## Computed density of states near the Fermi level and work function across films that contain titanium

Using SIESTA 5.4.2 with vdW-DF-cx, we obtained the density of states near the Fermi level and work function of 8 films that contain titanium, listed below. The geometries used here come from earlier relaxations with PBE.

| crystal | crystal structure | film | DOS within 0.2 eV of the Fermi level (states/eV per atom) | work function (eV) |
|---|---|---|---|---|
| TiAl2(001) | I4_1/amd | 12.2 Å | 0.481 | 4.044 |
| TiMoN2(10-10) | P-3m1 | 5.0 Å | 0.533 | 4.180 |
| Ti2AlGa(110) | Pmmm | 9.3 Å | 1.104 | 4.106 |
| ZrTiCS(11-20) | R3m | 6.7 Å | 0.569 | 3.210 |
| TiSiGe(110) | F222 | 4.3 Å | 0.492 | 3.650 |
| TiSi(100) | Pnma | 13.1 Å | 0.543 | 2.727 |
| TiNiSi2(100) | Pmn2_1 | 3.8 Å | 0.623 | 4.424 |
| TiMoSi2Ge2(100) | C2 | 4.2 Å | 0.483 | 4.514 |

Ti2AlGa(110) shows the highest density of states near the Fermi level in the table, at 1.104 states/eV per atom, while TiAl2(001) shows the lowest, at 0.481 states/eV per atom. No clear trend links the density of states near the Fermi level to the work function within this table. A similar density of states near the Fermi level does not mean a similar work function: TiSiGe(110) and TiMoSi2Ge2(100) have 0.492 states/eV per atom and 0.483 states/eV per atom, but 3.650 eV and 4.514 eV.